Density, volume per atom and formation energy of crystals of space group P-3m1

This table covers 7 crystals of space group P-3m1. The columns give density, volume per atom and formation energy, calculated with PBE in GPAW. Compared with measurement, PBE usually overestimates volumes slightly. Densities are underestimated slightly as a result.

| crystal | density (g/cm³) | volume per atom (Å³) | formation energy (eV/atom) |
|---|---|---|---|
| Sr2ZrGeS6 | 3.70 | 23.8 | −1.289 |
| Ge6SeS5 | 4.58 | 20.4 | −0.223 |
| Ba3SrNb2O9 | 5.70 | 16.1 | −2.896 |
| HfTi2O6 | 6.84 | 10.0 | −2.934 |
| HfVAlC | 7.67 | 14.5 | −0.540 |
| InAuSn2 | 8.34 | 27.3 | −0.082 |
| CuAu2Sn3 | 10.11 | 22.3 | −0.152 |

InAuSn2 has the highest formation energy in the table, −0.082 eV/atom. The lowest formation energy belongs to HfTi2O6, with −2.934 eV/atom. Sorted by volume per atom, the crystals show a mostly rising formation energy. A crystal with a larger volume per atom usually has a higher formation energy. Sr2ZrGeS6 does not follow this. Its volume per atom is larger than that of Ge6SeS5, 23.8 Å³ against 20.4 Å³. Yet its formation energy is lower: −1.289 eV/atom against −0.223 eV/atom.